Minimum direct gap and effective hole mass of single layers

This table lists 10 single layers with their minimum direct gap and effective hole mass. All values were calculated with PBEsol in GPAW with local orbitals. Before these calculations, the crystal structures had been relaxed with r2SCAN.

```
crystal      minimum direct gap (eV)  hole mass (mₑ)
ScGeBiTe4                      0.918             0.5
ScGeBiSe4                      1.176             0.4
GaBi2SbTe6                     0.685             0.4
Mg2Br3Cl                       3.533             0.8
ScBi2SbTe6                     1.231             1.0
ScGeBiS4                       1.367             0.5
Sc3BiTe3Se3                    1.217             0.3
Mg2IBr3                        3.487             0.6
BiAs3Te3Se3                    0.716             0.4
Bi2S3                          1.507             1.4
```

At the top end of the minimum direct gap range stands Mg2Br3Cl with 3.533 eV. The bottom end is GaBi2SbTe6 with 0.685 eV. Sorting by effective hole mass brings out a trend: the minimum direct gap is mostly larger where the effective hole mass is larger, even if not in every case. Against this tendency, ScGeBiTe4 has a larger effective hole mass than Sc3BiTe3Se3 (0.5 mₑ against 0.3 mₑ) but a smaller minimum direct gap (0.918 eV against 1.217 eV). The 5 crystals that contain tellurium have a mean minimum direct gap of 0.953 eV. For the others, the mean is 2.214 eV.